### Calculated electron affinity, minimum direct gap and ionisation energy for films that contain strontium

Here are 6 films that contain strontium with their electron affinity, minimum direct gap and ionisation energy. The values come from HSE06 calculations run in Quantum ESPRESSO 7.5. The geometries used here were relaxed with r2SCAN first.

```
crystal        crystal structure    film  electron affinity (eV)  minimum direct gap (eV)  ionisation energy (eV)
SrS(001)               rock salt  12.0 Å                    1.61                      3.5                    5.15
SrH2(110)               fluorite   8.3 Å                    1.38                      2.6                    3.99
Sr2PdO3(010)                Immm   6.0 Å                    3.50                      0.5                    3.95
SrB6(311)                  Pm-3m   3.8 Å                    3.54                      0.7                    3.91
Sr3P4(010)                  Fdd2   4.3 Å                    1.56                      2.0                    3.56
SrZrO2(11-20)                R3m   5.5 Å                    2.42                      0.3                    2.72
```

- The largest minimum direct gap belongs to SrS(001) (3.5 eV), the smallest to SrZrO2(11-20) (0.3 eV).
- There is a rough trend. A larger minimum direct gap usually comes with a higher ionisation energy.
- Sr3P4(010) and Sr2PdO3(010) go against this. Sr3P4(010) has the larger minimum direct gap of the two (2.0 eV against 0.5 eV), yet its ionisation energy is lower: 3.56 eV against 3.95 eV.